## Distance to the site's neighbours, maximum atomic spin moment and density of states near the Fermi level of point defects in crystals that contain iron

Listed below are 11 point defects in crystals that contain iron, each with its distance to the site's neighbours, maximum atomic spin moment and density of states near the Fermi level, all calculated with PBEsol as implemented in the unnamed code.

```json
[
  {"crystal": "FePt3", "crystal structure": "P4/mmm", "defect": "Mn-doped, cell of 32 atoms", "mean distance to neighbours (Å)": 2.738, "max. spin moment of an atom (μB)": 3.799, "DOS within 0.4 eV of the Fermi level (states/eV per atom)": 0.91},
  {"crystal": "MnFeNi3Pd3", "crystal structure": "Pmmm", "defect": "16.7% Li", "mean distance to neighbours (Å)": 2.630, "max. spin moment of an atom (μB)": 3.609, "DOS within 0.4 eV of the Fermi level (states/eV per atom)": 0.70},
  {"crystal": "Fe3Ni5PdPt3", "crystal structure": "Pmmm", "defect": "10% Cu", "mean distance to neighbours (Å)": 2.559, "max. spin moment of an atom (μB)": 3.079, "DOS within 0.4 eV of the Fermi level (states/eV per atom)": 0.96},
  {"crystal": "FeCoPt2", "crystal structure": "P4/mmm", "defect": "Ga-doped, cell of 32 atoms", "mean distance to neighbours (Å)": 2.686, "max. spin moment of an atom (μB)": 2.998, "DOS within 0.4 eV of the Fermi level (states/eV per atom)": 0.88},
  {"crystal": "FeNi2Pt", "crystal structure": "Cmmm", "defect": "25% Pd", "mean distance to neighbours (Å)": 2.612, "max. spin moment of an atom (μB)": 2.985, "DOS within 0.4 eV of the Fermi level (states/eV per atom)": 1.00},
  {"crystal": "MnAlFe2", "crystal structure": "Heusler", "defect": "Co-doped, cell of 32 atoms", "mean distance to neighbours (Å)": 2.428, "max. spin moment of an atom (μB)": 2.171, "DOS within 0.4 eV of the Fermi level (states/eV per atom)": 0.86},
  {"crystal": "YFe3", "crystal structure": "R-3m", "defect": "11.1% Co", "mean distance to neighbours (Å)": 2.477, "max. spin moment of an atom (μB)": 2.122, "DOS within 0.4 eV of the Fermi level (states/eV per atom)": 1.04},
  {"crystal": "FeCo2NiB2", "crystal structure": "Cm", "defect": "Ru-doped, cell of 36 atoms", "mean distance to neighbours (Å)": 2.485, "max. spin moment of an atom (μB)": 1.920, "DOS within 0.4 eV of the Fermi level (states/eV per atom)": 1.02},
  {"crystal": "CaFe2As2", "crystal structure": "I4/mmm", "defect": "25% Mn", "mean distance to neighbours (Å)": 2.312, "max. spin moment of an atom (μB)": 1.315, "DOS within 0.4 eV of the Fermi level (states/eV per atom)": 0.71},
  {"crystal": "FeGe2", "crystal structure": "I4/mcm", "defect": "Mn-doped, cell of 24 atoms", "mean distance to neighbours (Å)": 2.494, "max. spin moment of an atom (μB)": 1.246, "DOS within 0.4 eV of the Fermi level (states/eV per atom)": 0.53},
  {"crystal": "ZrFe4P2", "crystal structure": "P4_2/mnm", "defect": "As-doped, cell of 28 atoms", "mean distance to neighbours (Å)": 2.323, "max. spin moment of an atom (μB)": 1.119, "DOS within 0.4 eV of the Fermi level (states/eV per atom)": 1.03}
]
```

As a rule, though with some exceptions, the crystals with a larger distance to the site's neighbours are also those with a larger maximum atomic spin moment. One departure concerns Mn-doped FeGe2 and Co-doped MnAlFe2. With a distance to the site's neighbours of 2.494 Å, Mn-doped FeGe2 exceeds Co-doped MnAlFe2 (2.428 Å), while its maximum atomic spin moment, at 1.246 μB, is smaller than that of Co-doped MnAlFe2, at 2.171 μB. The 4 crystals that contain platinum have a mean distance to the site's neighbours of 2.649 Å, compared with 2.450 Å for the remainder. The distance to the site's neighbours is largest for Mn-doped FePt3, at 2.738 Å, and smallest for CaFe2As2 with 25% Mn, at 2.312 Å.